The table lists the lattice parameter a and minimum direct gap of 16 crystals of space group P3m1 that contain nitrogen. All values come from calculations with PBEsol in GPAW.

```
crystal    a (Å)  minimum direct gap (eV)
Al6As3P2N  3.830                    0.165
GaBPN      3.200                    0.388
InBN2      3.034                    0.823
La2AsN     4.220                    1.178
AlBPN      3.159                    1.247
YScGaN3    3.231                    1.745
AlGa5N6    3.205                    1.817
ScBN2      3.043                    1.931
YScInN3    3.317                    1.983
ScAlGaN3   3.027                    2.041
Ga3AlN4    3.200                    2.166
AlGa2N3    3.184                    2.170
GaAl3N4    3.147                    3.208
BeSiN2     2.889                    3.735
Al3BN4     2.999                    4.263
AlB5N6     2.638                    4.338
```

- A larger minimum direct gap generally goes along with a smaller lattice parameter a in this table, although the trend is not strict.
- YScInN3 runs against this trend. Its minimum direct gap is larger than that of InBN2 (1.983 eV against 0.823 eV), yet its lattice parameter a is larger (3.317 Å against 3.034 Å).
- No crystal here exceeds La2AsN in lattice parameter a (4.220 Å), and none falls below AlB5N6 (2.638 Å).